## Calculated c-axis Drude plasma energy, lattice parameter a and c-axis product of resistivity and mean free path of crystals of space group P4/nmm

The table below lists the c-axis Drude plasma energy, lattice parameter a and c-axis product of resistivity and mean free path of 8 crystals of space group P4/nmm, all calculated with PBEsol in Quantum ESPRESSO 7.5.

| crystal | c-axis Drude plasma energy (eV) | a (Å) | c-axis product of resistivity and mean free path (×10⁻¹⁶ Ω m²) |
|---|---|---|---|
| AlAg | 7.029 | 2.86 | 11.683 |
| AlCu | 5.927 | 3.19 | 13.778 |
| AuPt | 4.777 | 2.81 | 10.950 |
| ZrCu | 4.517 | 3.26 | 13.388 |
| TiVC | 3.720 | 3.05 | 10.866 |
| TiRuGe | 3.094 | 3.94 | 23.932 |
| TiAu | 3.040 | 3.30 | 25.932 |
| TiVAs | 2.150 | 3.42 | 21.954 |

In general, a higher c-axis Drude plasma energy goes along with a smaller lattice parameter a in this set. This is not without exceptions. AlAg, whose c-axis Drude plasma energy of 7.029 eV is higher than that of AuPt (4.777 eV), has a lattice parameter a of 2.86 Å, which is larger than the 2.81 Å of AuPt.

A mean c-axis Drude plasma energy of 3.001 eV is found for the 4 crystals that contain titanium, against 5.562 eV for all other entries. The c-axis Drude plasma energy is highest for AlAg, at 7.029 eV, and lowest for TiVAs, at 2.150 eV.